## Bulk modulus and cohesive energy in crystals that contain oxygen, computed values

For 11 crystals that contain oxygen, bulk modulus and cohesive energy were computed using PBEsol in the unnamed code, and the results are collected below. Mean atomic masses come from the formulas, not from the calculations.

| crystal | structure | bulk modulus (GPa) | cohesive energy (eV/atom) | mean atomic mass (u) |
|---|---|---|---|---|
| HfSiO4 | I4_1/amd | 227 | 7.51 | 45 |
| Ta2O5 | C2/m | 215 | 7.86 | 63 |
| BaTaO3 | Pm-3m | 196 | 7.24 | 73 |
| ZrSiO | P4/nmm | 186 | 6.93 | 45 |
| ScAlMgO4 | R3m | 173 | 6.53 | 23 |
| InGaZnO4 | R3m | 172 | 4.70 | 45 |
| TiOF2 | P4_2/mmc | 143 | 6.18 | 25 |
| BaScO2F | P4/mmm | 128 | 6.44 | 47 |
| Li2O | antifluorite | 83 | 4.12 | 10 |
| TeO2 | P2_12_12_1 | 24 | 4.25 | 53 |
| NiO2 | R-3m | 1 | 4.85 | 30 |

A higher bulk modulus tends to come with a higher cohesive energy in this set. Compare InGaZnO4 with BaScO2F. The bulk modulus of InGaZnO4 is 172 GPa, that of BaScO2F 128 GPa, and yet the cohesive energy of InGaZnO4 (4.70 eV/atom) is lower than that of BaScO2F (6.44 eV/atom).